## Table of calculated outward shift of the neighbours, defect formation energy and maximum shift of a host atom: silicon vacancies

This memo collects calculated outward shift of the neighbours, defect formation energy and maximum shift of a host atom for 8 silicon vacancies. The calculations were run with MACE-MPA-0 in MACE.

```
crystal    crystal structure                                                           defect  mean outward shift of neighbours (Å)  defect formation energy (eV)  max. shift of a host atom (Å)
WMoSi2Ge2               Amm2  Si vacancy (next to 3 Ge, 3 Mo, 2 Si and 2 W), cell of 35 atoms                                 -0.01                           1.8                          0.177
Si4SnC5                 P3m1                       Si vacancy (site 1 of 4), cell of 29 atoms                                  0.33                           5.4                          0.371
Si3GeO8                  P-4                       Si vacancy (site 1 of 2), cell of 23 atoms                                 -0.04                          15.7                          0.498
SiC                   P6_3mc                       Si vacancy (site 2 of 2), cell of 31 atoms                                  0.16                           6.2                          0.202
V3Si                   Pm-3n                                     Si vacancy, cell of 31 atoms                                 -0.02                           4.4                          0.031
Si7C                    Amm2                       Si vacancy (site 2 of 5), cell of 31 atoms                                 -0.51                           1.3                          1.750
Si15Ge                    Cm                     Si vacancy (site 14 of 15), cell of 47 atoms                                 -0.25                           1.8                          0.409
SiGe3                   C2/m                      Si vacancy (next to 4 Ge), cell of 31 atoms                                 -0.29                           1.8                          0.469
```

In most cases, a larger maximum shift of a host atom goes together with a smaller outward shift of the neighbours. Comparing the Si vacancy in Si4SnC5 with the Si vacancy in V3Si shows an exception. The maximum shift of a host atom of the Si vacancy in Si4SnC5 is larger (0.371 Å against 0.031 Å), while its outward shift of the neighbours is larger (0.33 Å against -0.02 Å). The outward shift of the neighbours ranges from -0.51 Å for the Si vacancy in Si7C to 0.33 Å for the Si vacancy in Si4SnC5. The energies listed assume neutral defects and atoms exchanged with the pure elements.